## Values of net spin moment per atom and lattice parameter a for crystals of space group P6_322

Each row holds one of 11 crystals of space group P6_322. The columns give net spin moment per atom and lattice parameter a. The values come from calculations with PBE+U in VASP.

| crystal | net moment per atom (μB) | a (Å) |
|---|---|---|
| GdPd2Rh3 | 1.1 | 4.952 |
| EuAg3Pd2 | 1.2 | 5.184 |
| LiMnF3 | 0.0 | 5.192 |
| Gd2Al7Ga3 | 0.0 | 5.474 |
| Na3Cr2AgO6 | 0.3 | 5.489 |
| GdAl4Ga | 0.0 | 5.512 |
| CrAg4SnO6 | 0.2 | 5.595 |
| EuCdO2 | 1.7 | 6.421 |
| EuHgO2 | 1.7 | 6.511 |
| Ba2SrCo3O6 | 0.0 | 6.605 |
| Ba2EuCd3O6 | 0.6 | 6.707 |

No clear link between the lattice parameter a and the net spin moment per atom appears in these data. The lattice parameter a is largest for Ba2EuCd3O6 (6.707 Å). It is smallest for GdPd2Rh3 (4.952 Å).